We calculated the substitution energy, distance to the site's neighbours and change in volume per atom of 9 sulfur-doped crystals with r2SCAN in the unnamed code, and the table summarizes the results.

```
crystal    crystal structure                     defect  substitution energy (eV)  mean distance to neighbours (Å)  change in volume (%)
ThSeO                 P4/nmm  S-doped, cell of 24 atoms                     −0.35                            3.241                  −0.8
ScAlGa4N6                 Cm  S-doped, cell of 36 atoms                      3.19                            2.329                   3.8
K3I2Cl                 P-3m1  S-doped, cell of 24 atoms                      2.80                            3.359                  −2.1
BaGeB2O6                 R-3  S-doped, cell of 40 atoms                      4.07                            1.822                   3.3
CdTe                wurtzite  S-doped, cell of 36 atoms                     −0.30                            2.599                  −1.8
InAs               rock salt  S-doped, cell of 32 atoms                     −1.41                            2.830                  −0.4
TaP                   I4_1md  S-doped, cell of 36 atoms                     −0.11                            2.534                  −0.2
TiZn3AgP4              P-43m  S-doped, cell of 36 atoms                     −1.84                            2.525                   0.1
MgZn2O3                 Pmm2  S-doped, cell of 48 atoms                      2.65                            2.292                   2.4
```

Of all the crystals listed, S-doped ScAlGa4N6 has the largest change in volume per atom, at 3.8 %. The smallest value belongs to S-doped K3I2Cl, at −2.1 %. Crystals with a larger distance to the site's neighbours mostly have a smaller change in volume per atom, though this is a tendency and not a strict rule. The trend does not hold for S-doped ThSeO and S-doped CdTe. The distance to the site's neighbours is 3.241 Å for S-doped ThSeO and 2.599 Å for S-doped CdTe, while the change in volume per atom is −0.8 % and −1.8 % respectively, so the change in volume per atom of S-doped ThSeO is larger. The defects are neutral, and their energies are for atoms exchanged with the pure elements.